### Formation energy, net spin moment per atom and lattice parameter b across a set of crystals of space group Pbcm that contain gallium

The table lists the formation energy, net spin moment per atom and lattice parameter b of 8 crystals of space group Pbcm that contain gallium, all calculated with PBE in VASP.

\begin{tabular}{lrrr}
\hline
crystal & formation energy (eV/atom) & net moment per atom (μB) & b (Å) \\
\hline
La3Ga2Co2 & -0.397 & 0.000 & 8.26 \\
La3Ga2Ni2 & -0.518 & 0.000 & 8.32 \\
Hf2CrGa3 & -0.329 & 0.000 & 8.49 \\
Hf2MnGa2Si & -0.380 & 0.000 & 7.86 \\
SrGaCo & -0.099 & 0.026 & 7.54 \\
V3Ga2In & 0.038 & 0.088 & 8.20 \\
Hf2MnGa3 & -0.273 & 0.482 & 7.70 \\
Ca3Mn2Ga2 & -0.092 & 0.940 & 8.12 \\
\hline
\end{tabular}

In general, a larger net spin moment per atom goes with a higher formation energy in this table. Compare Hf2MnGa3 and SrGaCo. Although the net spin moment per atom of Hf2MnGa3 is larger (0.482 μB against 0.026 μB), its formation energy (-0.273 eV/atom) is lower than the -0.099 eV/atom of SrGaCo. The 3 crystals that contain manganese have a mean net spin moment per atom of 0.474 μB, the others one of 0.023 μB.